Listed below are 11 crystals of space group Pm with their mean nearest-neighbour distance, longitudinal speed of sound and Young's modulus, as obtained from PET-OMat-S+D3(BJ) calculations in UPET 0.3.1. Unlike the other quantities, the mean atomic mass requires no calculation beyond the formula. Not all of the crystals listed are necessarily obtainable, and calculations of this kind cannot decide this. Some exist only on paper.

| crystal | mean nearest-neighbour distance (Å) | mean atomic mass (u) | longitudinal speed of sound (km/s) | Young's modulus (GPa) |
|---|---|---|---|---|
| AlInSbAs | 2.57 | 85 | 4.22 | 66.3 |
| Si4GeSnN8 | 1.76 | 30 | 8.23 | 200.5 |
| Al4SbAsP2 | 2.41 | 46 | 6.01 | 91.6 |
| Ga2B2Sb2AsP | 2.22 | 64 | 5.04 | 107.7 |
| Ga4SbAsP2 | 2.41 | 67 | 4.91 | 96.7 |
| Al2GaInSb2As2 | 2.55 | 79 | 4.32 | 69.5 |
| In8As5P3 | 2.59 | 87 | 4.20 | 69.6 |
| TaNbAs2O10 | 1.85 | 42 | 5.95 | 174.5 |
| Zn3Cd3Te4S2 | 2.55 | 92 | 3.61 | 46.5 |
| Y3Al3Sb2N8 | 2.00 | 44 | 5.75 | 112.1 |
| In4SbAsP2 | 2.60 | 90 | 4.07 | 64.7 |

Zn3Cd3Te4S2 has the lowest Young's modulus in the table, at 46.5 GPa. The highest Young's modulus, 200.5 GPa, is found for Si4GeSnN8. Where the mean atomic mass is higher, the Young's modulus is mostly lower. An exception is Ga2B2Sb2AsP: its mean atomic mass is higher than that of Al4SbAsP2 (64 u against 46 u), but its Young's modulus is higher (107.7 GPa against 91.6 GPa). Among the 4 crystals that contain indium, the Young's modulus averages 67.5 GPa. The other crystals average 118.5 GPa. Down the group, the Young's modulus neither rises nor falls throughout: Al4SbAsP2 91.6 GPa, Ga4SbAsP2 96.7 GPa, In4SbAsP2 64.7 GPa.